This table covers 6 crystals of three elements. The formation energy and elastic constant C44 shown for each were computed with r2SCAN, and the runs were done in the unnamed plane-wave code.

```
crystal         structure  formation energy (eV/atom)  C44 (GPa)
LiZn2Rh           Heusler                       -0.42         82
GaAlP2               P3m1                       -0.63         43
Ti3AlC2          P6_3/mmc                       -0.93        130
Cd2AsH             P4/mmm                        0.14         13
TiGeO3   cubic perovskite                       -2.10         83
LaAlGe             I4_1md                       -0.81         59
```

The formation energy spans from -2.10 eV/atom for TiGeO3 to 0.14 eV/atom for Cd2AsH. As a rule, the formation energy is lower where the elastic constant C44 is higher, with some exceptions. One exception is LiZn2Rh, with an elastic constant C44 of 82 GPa and a formation energy of -0.42 eV/atom, compared with GaAlP2, with an elastic constant C44 of 43 GPa and a formation energy of -0.63 eV/atom. Its elastic constant C44 is higher, but its formation energy is higher. The elastic constant C44 of LiZn2Rh (82 GPa) is close to that of TiGeO3 (83 GPa), yet their formation energy differs clearly, at -0.42 eV/atom and -2.10 eV/atom.